## Transverse speed of sound, density and Poisson's ratio of crystals that contain sulfur

The table below lists the transverse speed of sound, density and Poisson's ratio of 10 crystals that contain sulfur, calculated with PET-OMAD-S in UPET. Unlike the other columns, the mean atomic mass is not computed but simply read off from the formula.

| crystal | structure | transverse speed of sound (km/s) | density (g/cm³) | Poisson's ratio | mean atomic mass (u) |
|---|---|---|---|---|---|
| Mg5TeS4 | I4/m | 3.7 | 3.3 | 0.2229 | 37.74 |
| FeAsS | P2_1/c | 4.1 | 6.5 | 0.2014 | 54.28 |
| Sn2CS | P6_3/mmc | 2.8 | 6.6 | 0.2661 | 70.37 |
| GaAg2BSe3S | P1 | 1.9 | 5.7 | 0.3452 | 70.66 |
| CdS | rock salt | 2.4 | 6.1 | 0.2986 | 72.23 |
| Sn4PbS5 | I4/mmm | 2.1 | 5.8 | 0.3161 | 84.23 |
| LiIn2BiS2 | I-4m2 | 1.5 | 5.3 | 0.3462 | 84.95 |
| Pd2TeSe2S | P2_1 | 1.8 | 6.4 | 0.2669 | 88.41 |
| CdHg3S4 | P-43m | 1.5 | 6.9 | 0.3843 | 105.30 |
| Pb3SeS2 | Cmmm | 1.7 | 7.9 | 0.2982 | 127.45 |

The highest Poisson's ratio belongs to CdHg3S4, and the lowest to FeAsS. A higher Poisson's ratio tends to come with a lower transverse speed of sound in this table. GaAg2BSe3S and Pb3SeS2 go against this: GaAg2BSe3S has a Poisson's ratio of 0.3452 and Pb3SeS2 one of 0.2982, but the transverse speed of sound is 1.9 km/s for GaAg2BSe3S and 1.7 km/s for Pb3SeS2, so that of GaAg2BSe3S is higher.